## Computed band gaps of crystals that contain indium

For 9 crystals that contain indium we computed the band gaps at the PBE+D3(BJ) level in VASP 6.6.1. The results are given in the following table. We took structures that had already been relaxed with PBEsol. The mean atomic mass column is derived from the formula alone and is not part of the computed results.

```
crystal,mean atomic mass (u),band gap (eV)
Al2GaInN4 (Pmm2),37,1.779
LuGa2InO6 (R3),53,2.376
GaIn3SbN3 (Pmm2),72,0.000
AlGaIn2As4 (I-4),78,0.422
InAgPBr (I2_12_12_1),83,0.533
InAg3S2 (Ibam),84,0.436
GaInSb2 (P3m1),107,0.000
SrIn3 (P6_3/mmc),108,0.000
GaIn2Bi3 (Imm2),154,0.000
```

As a rule of thumb for this table, the higher the mean atomic mass, the smaller the band gap, although the trend is not strict. One exception is InAg3S2 compared with GaIn3SbN3: InAg3S2 has the higher mean atomic mass of the two (84 u against 72 u), yet its band gap is larger (0.436 eV against 0.000 eV). Calculations of this kind do not show whether all of these crystals can be made, and some of them exist only on paper.